## Minimum direct gap and mean nearest-neighbour distance across crystals that contain gallium

This brief covers 12 crystals that contain gallium. Their minimum direct gap and mean nearest-neighbour distance, as listed in the table, were calculated with PBEsol in the unnamed plane-wave code.

```
crystal     structure  minimum direct gap (eV)  mean nearest-neighbour distance (Å)
LiGa2CuTe4      I-42m                      0.2                                2.580
AlGa2InAs4       Amm2                      0.3                                2.474
Ga2Se3         P6_122                      1.1                                2.389
Al2GaP3          P3m1                      2.0                                2.363
Ga3CuP2S2       P-4m2                      0.7                                2.311
ScGaCu2S4       I-42m                      1.2                                2.302
Ga3SbN2        Cmc2_1                      1.1                                2.093
GaInAg2O4        C2/m                      0.8                                2.042
LaGaO3           C2/m                      2.9                                2.009
ScGa2InO6       P-3m1                      2.3                                1.978
Ga2O3            Cmcm                      1.5                                1.958
TaNbGa2O8          P2                      3.3                                1.925
```

The table shows mean nearest-neighbour distance and minimum direct gap moving in opposite directions: where the mean nearest-neighbour distance is larger, the minimum direct gap is mostly smaller. The tendency does not hold for Al2GaP3 and GaInAg2O4. Although Al2GaP3 has a larger mean nearest-neighbour distance (2.363 Å, against 2.042 Å for GaInAg2O4), its minimum direct gap of 2.0 eV is larger than the 0.8 eV of GaInAg2O4. The largest mean nearest-neighbour distance in the table belongs to LiGa2CuTe4 (2.580 Å). The smallest belongs to TaNbGa2O8 (1.925 Å).